### Change in volume per atom and distance to the site's neighbours of point defects in crystals that contain aluminium, a worked exercise

We begin with a table of 15 point defects in crystals that contain aluminium, giving the change in volume per atom and distance to the site's neighbours of each as calculated with r2SCAN in the program VASP 6.6.1.

```
crystal      crystal structure                      defect  change in volume (%)  mean distance to neighbours (Å)
Al3InSb4                 P-43m                      25% Ge                 −5.15                             2.54
Al4InSb5                   R3m  Si-doped, cell of 30 atoms                 −1.76                             2.47
AlInP2                      Cm                    11.1% Zn                 −1.39                             2.41
Ta3AlC2               P6_3/mmc                     16.7% W                 −0.85                             2.19
AlIn2Sb3                  P3m1                    12.5% Ge                 −0.46                             2.74
Al3SbAsP                  P3m1                    16.7% Si                 −0.22                             2.48
GaAlP2                   P-4m2  Zn-doped, cell of 32 atoms                 −0.15                             2.36
GaAlN2                    P3m1  Zn-doped, cell of 36 atoms                  0.29                             2.00
Al2SbAs                  P-4m2  Mg-doped, cell of 32 atoms                  0.77                             2.67
ZnAl2O4                 spinel                    12.5% Ga                  0.84                             1.95
ScAl2N3                     Cm                     8.33% C                  1.33                             2.04
ScAlInN3                 P-3m1  Pb-doped, cell of 48 atoms                  1.79                             2.36
Al4Ga2As3P3                 Pm  Sn-doped, cell of 24 atoms                  2.25                             2.58
V2AlC                 P6_3/mmc                    12.5% Cl                  2.83                             2.17
AlNi                 CsCl type                    12.5% Hf                  4.98                             2.57
```

The change in volume per atom does not follow the distance to the site's neighbours in any obvious way here. The change in volume per atom is largest for AlNi with 12.5% Hf (4.98 %) and smallest for Al3InSb4 with 25% Ge (−5.15 %).